Each row is one of 6 crystals of space group R-3m, and the columns give its Fermi velocity, maximum atomic spin moment, mean nearest-neighbour distance and density as calculated with PBE using VASP.

| crystal | mean Fermi velocity (×10⁵ m/s) | max. spin moment of an atom (μB) | mean nearest-neighbour distance (Å) | density (g/cm³) |
|---|---|---|---|---|
| VCoN2 | 2.7 | 1.051 | 2.04 | 6.7 |
| Eu2SeO | 1.3 | 6.587 | 2.71 | 7.7 |
| Ni3Cu | 2.4 | 0.657 | 2.49 | 8.9 |
| CrPtO2 | 6.5 | 2.803 | 1.99 | 10.1 |
| Ni3Ir | 2.3 | 0.671 | 2.52 | 12.6 |
| Co2RhIr | 3.4 | 1.686 | 2.60 | 13.3 |

The mean nearest-neighbour distance ranges from 1.99 Å for CrPtO2 up to 2.71 Å for Eu2SeO. Where the Fermi velocity is higher, the mean nearest-neighbour distance is usually smaller. One pair that goes against it is Co2RhIr (Fermi velocity 3.4 ×10⁵ m/s, mean nearest-neighbour distance 2.60 Å) and Ni3Cu (Fermi velocity 2.4 ×10⁵ m/s, mean nearest-neighbour distance 2.49 Å). Co2RhIr has the higher Fermi velocity, yet its mean nearest-neighbour distance is larger.

Densities from PBE are usually slightly too low, because its volumes are slightly larger than measured.